The table below lists the Young's modulus and elastic constant C13 of 11 crystals of space group I4/mmm, all calculated with PBE in GPAW.

```json
[
  {"crystal": "Sc2AlN3", "Young's modulus (GPa)": 377.8, "C13 (GPa)": 126.32},
  {"crystal": "TaSi2", "Young's modulus (GPa)": 335.5, "C13 (GPa)": 101.95},
  {"crystal": "WMo2", "Young's modulus (GPa)": 335.2, "C13 (GPa)": 171.96},
  {"crystal": "TaMo2", "Young's modulus (GPa)": 286.1, "C13 (GPa)": 153.45},
  {"crystal": "HfAl3", "Young's modulus (GPa)": 198.1, "C13 (GPa)": 50.58},
  {"crystal": "Nb2Mo", "Young's modulus (GPa)": 159.6, "C13 (GPa)": 134.50},
  {"crystal": "BaO2", "Young's modulus (GPa)": 89.3, "C13 (GPa)": 33.60},
  {"crystal": "LiAl3", "Young's modulus (GPa)": 89.1, "C13 (GPa)": 41.14},
  {"crystal": "Zr3TiH8", "Young's modulus (GPa)": 61.2, "C13 (GPa)": 117.64},
  {"crystal": "Ga3SbS4", "Young's modulus (GPa)": 60.1, "C13 (GPa)": 39.89},
  {"crystal": "Cd3Br4F2", "Young's modulus (GPa)": 25.0, "C13 (GPa)": 10.14}
]
```

As a rule, though not always, a crystal with a higher Young's modulus also has a higher elastic constant C13. The trend does not hold for TaSi2 and Nb2Mo. With 335.5 GPa, TaSi2 has the higher Young's modulus (against 159.6 GPa for Nb2Mo), but its elastic constant C13 is lower: 101.95 GPa against 134.50 GPa. Although the Young's modulus is almost equal for Zr3TiH8 (61.2 GPa) and Ga3SbS4 (60.1 GPa), the elastic constant C13 differs markedly, 117.64 GPa against 39.89 GPa. The highest Young's modulus in the table belongs to Sc2AlN3 (377.8 GPa), the lowest to Cd3Br4F2 (25.0 GPa).